**Calculated volume per atom, lattice parameter b, lattice parameter c and density, crystals of space group I2_12_12_1**

I computed volume per atom, lattice parameter b, lattice parameter c and density for 10 crystals of space group I2_12_12_1 with PET-OMat-S+D3(BJ), using UPET 0.3.1. The results are in the table.

| crystal | volume per atom (Å³) | b (Å) | c (Å) | density (g/cm³) |
|---|---|---|---|---|
| AlGaBiSb | 30.564 | 6.2597 | 12.4934 | 5.8 |
| InAgTeS | 28.362 | 6.3132 | 11.9759 | 5.6 |
| ScAgTeS | 27.642 | 6.3184 | 11.9345 | 4.7 |
| ZnCdSeS | 23.790 | 5.7284 | 11.6291 | 5.0 |
| InAgSeS | 25.873 | 6.0729 | 11.5476 | 5.4 |
| MgZnSeS | 22.485 | 5.6659 | 11.2390 | 3.7 |
| GaAgSeS | 22.849 | 5.9639 | 10.6823 | 5.2 |
| ZnGeSeC | 16.784 | 5.1176 | 10.6148 | 5.7 |
| AlAgSeS | 22.403 | 5.9177 | 10.5915 | 4.6 |
| CdAsP | 23.227 | 7.3178 | 8.2668 | 5.2 |

The lattice parameter c ranges from 8.2668 Å for CdAsP to 12.4934 Å for AlGaBiSb. Where the volume per atom is larger, the lattice parameter c is mostly larger as well. One exception: CdAsP has a larger volume per atom than MgZnSeS, 23.227 Å³ against 22.485 Å³, but its lattice parameter c is smaller, 8.2668 Å against 11.2390 Å. In the series AlAgSeS 10.5915 Å, GaAgSeS 10.6823 Å, InAgSeS 11.5476 Å, one element steps down its group, and the lattice parameter c rises at each step.